# Data on maximum gap near the Fermi level and substitution energy for point defects in crystals that contain tellurium

This table contains calculated maximum gap near the Fermi level and substitution energy for 7 point defects in crystals that contain tellurium. Method: PBEsol. Program: Quantum ESPRESSO.

```
crystal     crystal structure                                                               defect  max. gap near the Fermi level (eV)  substitution energy (eV)
Mg4Te2SeS                Amm2                                            N-doped, cell of 32 atoms                                1.40                      3.03
KInTe2                 I4/mcm                                           Cd-doped, cell of 32 atoms                                0.98                      0.86
CsAuTe                   Pmma  Sb-doped, −2.4% biaxial strain in the (001) plane, cell of 24 atoms                                0.69                      1.38
Zn2BeHgTe4               Pmm2                                           Sb-doped, cell of 32 atoms                                0.66                      0.92
PbSb2Te4                    –                                    In-doped, sheet, cell of 28 atoms                                0.30                      0.44
Ge6Te5S                    P1                                           Cu-doped, cell of 24 atoms                                0.25                      0.55
Cd4TeSe3                   Cm                                           Br-doped, cell of 32 atoms                                0.23                      0.43
```

- The maximum gap near the Fermi level is largest for N-doped Mg4Te2SeS (1.40 eV) and smallest for Br-doped Cd4TeSe3 (0.23 eV).
- A larger maximum gap near the Fermi level mostly goes with a higher substitution energy in this set.
- The tendency does not hold in every case. Compare Cd-doped KInTe2 and Sb-doped CsAuTe: the former has the larger maximum gap near the Fermi level (0.98 eV against 0.69 eV), but its substitution energy is lower (0.86 eV against 1.38 eV).

Defect energies are for neutral defects, with atoms exchanged with the pure elements.